For 7 crystals that contain gallium, unnamed-code calculations at the r2SCAN level give the elastic constant C13, minimum direct gap, elastic constant C33 and longitudinal speed of sound shown below.

```
crystal         structure  C13 (GPa)  minimum direct gap (eV)  C33 (GPa)  longitudinal speed of sound (km/s)
ScAl2GaN4          P4/mmm        171                    1.226      414.1                               9.880
Y2Sc5GaN8          P4/mmm        119                    0.565      388.3                               8.735
Ga2InN3             P-3m1         94                    1.880      477.8                               7.021
GaCuO2               R-3m        106                    2.193      516.4                               6.468
Sr3TaGa3Si2O14       P321         76                    4.773      201.6                               5.824
LuGaIn2O6           P-6m2        110                    2.083      256.3                               5.819
LiGaTe2             I-42d         26                    2.185       43.3                               3.275
```

Minimum direct gap ranges from 0.565 eV for Y2Sc5GaN8 to 4.773 eV for Sr3TaGa3Si2O14. By and large, the crystals with the higher elastic constant C13 are those with the smaller minimum direct gap. Compare ScAl2GaN4 with Y2Sc5GaN8. With 171 GPa, ScAl2GaN4 has the higher elastic constant C13 (against 119 GPa), yet its minimum direct gap of 1.226 eV is larger than the 0.565 eV of Y2Sc5GaN8. For the 3 crystals that contain nitrogen, the mean minimum direct gap comes to 1.224 eV. The remaining crystals give 2.808 eV.

Whether each of these crystals can be made is not shown by such calculations, and some are known only on paper.